The following table gathers 11 crystals with the cubic perovskite structure, together with their mean nearest-neighbour distance, refractive index at 589 nm and onset of strong absorption as calculated at the HSE06 level in VASP.

| crystal | mean nearest-neighbour distance (Å) | refractive index at 589 nm | onset of absorption above 10 per μm (eV) |
|---|---|---|---|
| ZrGeO3 | 2.22 | 2.62 | 3.59 |
| GeSiO3 | 1.93 | 2.40 | 3.78 |
| LaInO3 | 2.24 | 2.08 | 5.35 |
| RbCdF3 | 2.41 | 1.44 | 7.27 |
| TiGeO3 | 2.08 | 2.74 | 4.16 |
| HfGeO3 | 2.20 | 2.58 | 3.63 |
| CsCdF3 | 2.45 | 1.51 | 7.38 |
| CaTiO3 | 2.08 | 2.20 | 4.23 |
| NaCdF3 | 2.38 | 1.35 | 6.66 |
| KCdF3 | 2.40 | 1.41 | 7.11 |
| SrTiO3 | 2.11 | 2.22 | 4.15 |

The mean nearest-neighbour distance ranges from 1.93 Å for GeSiO3 up to 2.45 Å for CsCdF3. As a rule, though not without exceptions, the crystals whose mean nearest-neighbour distance is larger are also those whose onset of strong absorption is higher. Contrary to this tendency, ZrGeO3 has a larger mean nearest-neighbour distance than TiGeO3 (2.22 Å against 2.08 Å), while its onset of strong absorption is lower (3.59 eV against 4.16 eV).